**Calculated volume per atom, density and Poisson's ratio for crystals that contain tin**

The table lists volume per atom, density and Poisson's ratio for 7 crystals that contain tin, calculated with MACE-MPA-0 in MACE 0.3.16. The mean atomic mass in the table comes from the formula of each crystal rather than from the calculations.

| crystal | structure | volume per atom (Å³) | mean atomic mass (u) | density (g/cm³) | Poisson's ratio |
|---|---|---|---|---|---|
| Ni2AuSn | Heusler | 14.776 | 108.3 | 12.17 | 0.41 |
| V4GeSnC4 | P3m1 | 13.389 | 44.3 | 5.50 | 0.39 |
| Cd2Sn3O8 | C2/m | 14.194 | 54.5 | 6.38 | 0.35 |
| Si2Ge3SnN8 | Pm | 12.678 | 36.1 | 4.72 | 0.32 |
| Mg2Sn | antifluorite | 25.908 | 55.8 | 3.57 | 0.29 |
| BaSr2Sn3O9 | P-3m1 | 14.139 | 54.2 | 6.36 | 0.26 |
| Ca12Si3SnO4 | Im-3m | 22.054 | 37.4 | 2.82 | 0.22 |

Of all the entries, Ni2AuSn reaches the highest density and Ca12Si3SnO4 the lowest, with 12.17 g/cm³ and 2.82 g/cm³ respectively. As a rule, though not without exceptions, the density is higher for crystals whose Poisson's ratio is higher. A departure from this pattern is seen for Si2Ge3SnN8 and BaSr2Sn3O9. Their Poisson's ratios are 0.32 and 0.26, so Si2Ge3SnN8 has the higher Poisson's ratio, but the densities are 4.72 g/cm³ and 6.36 g/cm³, so the density of Si2Ge3SnN8 is lower.